Using the unnamed code with r2SCAN, the maximum zone-centre phonon frequency without LO shift, band gap and mean nearest-neighbour distance were calculated for 13 crystals that contain sulfur, and the results are collected below.

| crystal | max. phonon at Γ, no LO shift (cm⁻¹) | band gap (eV) | mean nearest-neighbour distance (Å) |
|---|---|---|---|
| ThGeS (I4/mmm) | 260.41 | 0.0 | 2.89 |
| InS (rock salt) | 123.52 | 0.0 | 2.82 |
| AgGaS2 (R3m) | 370.64 | 1.1 | 2.44 |
| CuBiS2 (I-42d) | 272.56 | 0.2 | 2.42 |
| ZnS (P6_3mc) | 342.00 | 2.7 | 2.33 |
| SiS2 (C222_1) | 564.12 | 3.0 | 2.13 |
| CuS (P6_3mc) | 327.65 | 0.0 | 2.24 |
| Sn2Se3S (Fmm2) | 358.74 | 0.0 | 2.57 |
| MgS2 (R-3m) | 522.39 | 1.4 | 2.26 |
| Ni2SeS (P-6m2) | 243.18 | 0.0 | 2.41 |
| LaNbS4 (I4_1/a) | 422.82 | 1.6 | 2.41 |
| ZnS (NiAs type) | 302.77 | 0.8 | 2.54 |
| Zn2Sn3S5 (I4/mmm) | 311.24 | 0.0 | 2.49 |

The table shows a tendency for maximum zone-centre phonon frequency without LO shift and band gap to increase together: where the maximum zone-centre phonon frequency without LO shift is higher, the band gap is mostly larger. The tendency does not hold for Sn2Se3S and ZnS (NiAs type). Although Sn2Se3S has a higher maximum zone-centre phonon frequency without LO shift (358.74 cm⁻¹, against 302.77 cm⁻¹ for ZnS (NiAs type)), its band gap of 0.0 eV is smaller than the 0.8 eV of ZnS (NiAs type). CuS and CuBiS2 also do not follow the trend. The maximum zone-centre phonon frequency without LO shift is higher for CuS (327.65 cm⁻¹) than for CuBiS2 (272.56 cm⁻¹), while the band gap of CuS (0.0 eV) is smaller than that of CuBiS2 (0.2 eV).